**Computed elastic constant C12, density of states near the Fermi level, density and elastic constant C33 of crystals that contain phosphorus**

The values of elastic constant C12, density of states near the Fermi level, density and elastic constant C33 in the table come from PBEsol calculations in GPAW on 13 crystals that contain phosphorus.

| crystal | C12 (GPa) | DOS within 0.2 eV of the Fermi level (states/eV per atom) | density (g/cm³) | C33 (GPa) |
|---|---|---|---|---|
| AlInSbP (R3m) | 39 | 0.1 | 4.523 | 114.2 |
| BeGeAsP (R3m) | 57 | 0.1 | 4.217 | 168.7 |
| TaP (WC type) | 127 | 0.1 | 11.327 | 449.8 |
| Ta2NbP3 (P-62m) | 122 | 0.2 | 9.754 | 438.5 |
| SnP (P-3m1) | 40 | 0.2 | 5.041 | 77.0 |
| NbP (WC type) | 121 | 0.3 | 6.601 | 414.4 |
| LuCoCuP2 (I-4m2) | 82 | 0.3 | 8.840 | 262.2 |
| WP (WC type) | 146 | 0.4 | 12.479 | 547.9 |
| MoP (WC type) | 131 | 0.4 | 7.441 | 511.4 |
| NbP2 (I4/mmm) | 104 | 0.4 | 6.135 | 468.7 |
| BaPd2P2 (I4/mmm) | 79 | 0.4 | 7.413 | 165.4 |
| In3AsP2 (I4/mmm) | 77 | 0.5 | 6.345 | 170.4 |
| WP (I4_1md) | 207 | 0.5 | 12.454 | 348.5 |

Of all entries, WP (WC type) has the highest elastic constant C33, at 547.9 GPa, and SnP has the lowest, at 77.0 GPa. Crystals with a higher elastic constant C33 mostly have a higher elastic constant C12 as well. One exception involves NbP2 and WP (I4_1md). The elastic constant C33 of NbP2 is higher (468.7 GPa against 348.5 GPa), but its elastic constant C12 is lower (104 GPa against 207 GPa).